Density of states near the Fermi level, maximum atomic spin moment and change in volume per atom of point defects in crystals that contain cobalt

Below are 9 point defects in crystals that contain cobalt with their density of states near the Fermi level, maximum atomic spin moment and change in volume per atom. All values were calculated with PBE using VASP 6.6.1.

| crystal | crystal structure | defect | DOS within 0.4 eV of the Fermi level (states/eV per atom) | max. spin moment of an atom (μB) | change in volume (%) |
|---|---|---|---|---|---|
| YCo4Si | P-6m2 | 25% Bi | 1.2 | 1.512 | 4.64 |
| BaCo2As2 | I4/mmm | 25% Zn | 0.8 | 0.666 | 3.85 |
| CoNiSi2 | Pmm2 | 25% Zn | 0.3 | 0.000 | 2.99 |
| CoPtO2 | R-3m | 14.3% Cu | 0.4 | 0.649 | 1.00 |
| Fe3CoNi2 | P4/mmm | 8.33% Ru, +1% biaxial strain in the (001) plane | 1.0 | 2.790 | 0.83 |
| CoTe2 | Pnnm | 12.5% Ni | 0.7 | 0.003 | 0.51 |
| Co3Cu | P-6m2 | 16.7% Ni | 1.0 | 1.692 | 0.18 |
| CoSe2 | Pa-3 | 12.5% Cl | 0.6 | 0.701 | 0.14 |
| Ti4Al7Co | Pmmm | 14.3% Zn | 0.7 | 0.997 | -0.70 |

Maximum atomic spin moment ranges from 0.000 μB for CoNiSi2 with 25% Zn to 2.790 μB for Fe3CoNi2 with 8.33% Ru. As a rule, a larger maximum atomic spin moment goes with a higher density of states near the Fermi level, though not in every case. Fe3CoNi2 with 8.33% Ru and YCo4Si with 25% Bi do not fit. The maximum atomic spin moment is larger for Fe3CoNi2 with 8.33% Ru (2.790 μB against 1.512 μB), while the density of states near the Fermi level of Fe3CoNi2 with 8.33% Ru is lower (1.0 states/eV per atom against 1.2 states/eV per atom).